# Results for films with (100) faces: band gap and surface energy

The following table presents the band gap and surface energy of 9 films with (100) faces, as calculated with PBEsol using the unnamed code.

| crystal | crystal structure | film | band gap (eV) | surface energy (J/m²) |
|---|---|---|---|---|
| TiVO4(100) | P-42_1m | 4.6 Å | 0.000 | 0.82 |
| Cd2SeS(100) | P4/nmm | 10.0 Å | 0.000 | 0.63 |
| Ba2HfSe4(100) | I4/mmm | 10.2 Å | 1.142 | 0.38 |
| Zn3Hg2Se5(100) | Imm2 | 8.2 Å | 1.191 | 0.30 |
| InAg2BS4(100) | I-4 | 8.3 Å | 1.118 | 0.69 |
| AlGa2N3(100) | Imm2 | 7.9 Å | 1.786 | 2.12 |
| Sc2GaN3(100) | Cmc2_1 | 16.1 Å | 1.055 | 1.58 |
| ZrGeO4(100) | C2/m | 5.6 Å | 3.494 | 0.67 |
| Sr2MgB2O6(100) | C2/m | 11.8 Å | 3.459 | 0.99 |

The values given here reveal no systematic dependence of the surface energy on the band gap. On average, the band gap is 2.318 eV for the 3 crystals that contain oxygen and 1.049 eV for the others.